**Crystals that contain gallium: shear modulus and Debye temperature**

The table lists the shear modulus and Debye temperature of 13 crystals that contain gallium, calculated with PET-OMAD-S in UPET.

| crystal | structure | shear modulus (GPa) | elastic Debye temperature (K) |
|---|---|---|---|
| SrTiGa2Pt2 | Imm2 | 36 | 242.8 |
| Sc5GaP6 | P4/mmm | 47 | 450.9 |
| Y2ScAlGaIn3N8 | Cm | 92 | 534.8 |
| Al2Ga2InSb4As | C2 | 26 | 244.7 |
| YGa | Cmcm | 38 | 300.1 |
| GaAuBi2 | P4/mmm | 8 | 97.5 |
| GaInAg2Te4 | Fmm2 | 18 | 181.3 |
| GaInTeS | Pmn2_1 | 18 | 203.2 |
| AlGa4As5 | Imm2 | 37 | 318.4 |
| AlGaBi2 | P-4m2 | 20 | 179.0 |
| GaInCu2Se4 | I-4 | 23 | 236.6 |
| Li2GaIr | F-43m | 39 | 299.8 |
| GaP | P4_2/mnm | 35 | 356.7 |

Crystals with a higher Debye temperature mostly have a higher shear modulus as well. GaP goes against this tendency. Its Debye temperature is higher than that of Li2GaIr (356.7 K against 299.8 K), yet its shear modulus is lower (35 GPa against 39 GPa). The Debye temperature is highest for Y2ScAlGaIn3N8 and lowest for GaAuBi2, with values of 534.8 K and 97.5 K.